Notes on surface energy and work function of films that contain carbon

This table holds the surface energy and work function of 17 films that contain carbon, calculated with PBE in Quantum ESPRESSO 7.5.

```json
[
  {"crystal": "MoSi2C3(010)", "crystal structure": "Imm2", "film": "4.8 Å", "surface energy (J/m²)": 1.5, "work function (eV)": 5.32},
  {"crystal": "TiSi3C4(11-20)", "crystal structure": "P3m1", "film": "4.7 Å", "surface energy (J/m²)": 2.4, "work function (eV)": 4.61},
  {"crystal": "Zr3CN2(10-10)", "crystal structure": "P-3m1", "film": "5.7 Å", "surface energy (J/m²)": 2.6, "work function (eV)": 3.56},
  {"crystal": "HfC(110)", "crystal structure": "rock salt", "film": "4.9 Å", "surface energy (J/m²)": 3.7, "work function (eV)": 3.69},
  {"crystal": "HfTiC2(10-10)", "crystal structure": "R-3m", "film": "5.5 Å", "surface energy (J/m²)": 3.8, "work function (eV)": 3.95},
  {"crystal": "ZrSiC2(010)", "crystal structure": "Pmc2_1", "film": "18.7 Å", "surface energy (J/m²)": 1.8, "work function (eV)": 3.33},
  {"crystal": "NbC(001)", "crystal structure": "rock salt", "film": "9.0 Å", "surface energy (J/m²)": 1.4, "work function (eV)": 3.60},
  {"crystal": "HfNbCN(11-20)", "crystal structure": "R3m", "film": "6.4 Å", "surface energy (J/m²)": 2.9, "work function (eV)": 3.62},
  {"crystal": "TiC(110)", "crystal structure": "rock salt", "film": "6.1 Å", "surface energy (J/m²)": 3.5, "work function (eV)": 3.66},
  {"crystal": "NbWMoC3(010)", "crystal structure": "Amm2", "film": "5.9 Å", "surface energy (J/m²)": 3.0, "work function (eV)": 4.18},
  {"crystal": "TaNb2C3(001)", "crystal structure": "Immm", "film": "9.5 Å", "surface energy (J/m²)": 2.9, "work function (eV)": 3.78},
  {"crystal": "Ti4C3N(11-20)", "crystal structure": "R-3m", "film": "4.6 Å", "surface energy (J/m²)": 3.5, "work function (eV)": 3.92},
  {"crystal": "VC(001)", "crystal structure": "rock salt", "film": "8.3 Å", "surface energy (J/m²)": 1.2, "work function (eV)": 4.18},
  {"crystal": "ZrTa4C5(010)", "crystal structure": "Immm", "film": "6.8 Å", "surface energy (J/m²)": 1.5, "work function (eV)": 3.39},
  {"crystal": "V2CN(110)", "crystal structure": "P4/mmm", "film": "6.2 Å", "surface energy (J/m²)": 1.2, "work function (eV)": 3.97},
  {"crystal": "WSiC2(11-20)", "crystal structure": "P6_3mc", "film": "4.7 Å", "surface energy (J/m²)": 2.0, "work function (eV)": 4.66},
  {"crystal": "Hf2TiCN2(10-10)", "crystal structure": "P-3m1", "film": "5.5 Å", "surface energy (J/m²)": 2.7, "work function (eV)": 3.69}
]
```

I get the largest work function for MoSi2C3(010), at 5.32 eV, and the smallest work function for ZrSiC2(010), at 3.33 eV. In this set, knowing the work function of a crystal tells me little about its surface energy. Averaged over the 4 crystals that contain silicon, the work function is 4.48 eV. For the rest it is 3.78 eV. Zr3CN2(10-10) and NbC(001) have nearly the same work function (3.56 eV and 3.60 eV) but clearly different surface energies: 2.6 J/m² and 1.4 J/m².